The table lists 9 crystals of space group F-43m with their densities, calculated with PBE in GPAW 26.7.0. The mean atomic mass is not a calculated result. It follows from the formula.

| crystal | density (g/cm³) | mean atomic mass (u) |
|---|---|---|
| AlCu2Mo | 7.482 | 63 |
| HfGeO4 | 3.326 | 53 |
| SiGe2Pb | 5.790 | 95 |
| CsKTaCl6 | 3.406 | 63 |
| TaGePbBiO6 | 8.151 | 77 |
| Au2PdSn | 13.823 | 155 |
| BaSrZrTiO6 | 5.590 | 46 |
| BaNaHfBiO6 | 7.268 | 64 |
| TaPd5 | 12.321 | 119 |

A higher density tends to go with a higher mean atomic mass, though not in every case. An exception is AlCu2Mo: its density is higher than that of SiGe2Pb (7.482 g/cm³ against 5.790 g/cm³), yet its mean atomic mass is lower (63 u against 95 u).

Density is the mean atomic mass divided by the volume per atom. For SiGe2Pb the volume per atom is 27.3 Å³, against 13.9 Å³ for AlCu2Mo, which is why SiGe2Pb is the less dense of the two in spite of its heavier atoms. The density of Au2PdSn, 13.823 g/cm³, is the highest density in the table. At the other end stands HfGeO4 with 3.326 g/cm³.

These results do not establish that every crystal listed can be made. Some have been described only on paper.